### Results for crystals of space group P222_1: volumes per atom

The values in the table come from PET-OMAD-S calculations in UPET and give the volumes per atom of 8 crystals of space group P222_1. The column for mean atomic mass comes from the formula alone and not from the calculations.

| crystal | volume per atom (Å³) | mean atomic mass (u) |
|---|---|---|
| AlGaPN | 15.1 | 35.42 |
| AlGaAsN | 16.1 | 46.41 |
| AlGa2InP4 | 21.4 | 50.64 |
| TaWSi2C4 | 11.8 | 58.63 |
| AlGaSbP | 24.2 | 62.36 |
| AlGaCu2Se4 | 21.4 | 67.46 |
| ZnBeTeSe | 22.2 | 70.24 |
| CdHgAs4 | 25.1 | 102.11 |

CdHgAs4 has the largest volume per atom in the table, 25.1 Å³, and TaWSi2C4 has the smallest, 11.8 Å³. Crystals with a higher mean atomic mass tend to have a larger volume per atom as well, though the relation is not strict. Compared with AlGaAsN, TaWSi2C4 has a higher mean atomic mass, 58.63 u against 46.41 u, but a volume per atom that is smaller, 11.8 Å³ against 16.1 Å³.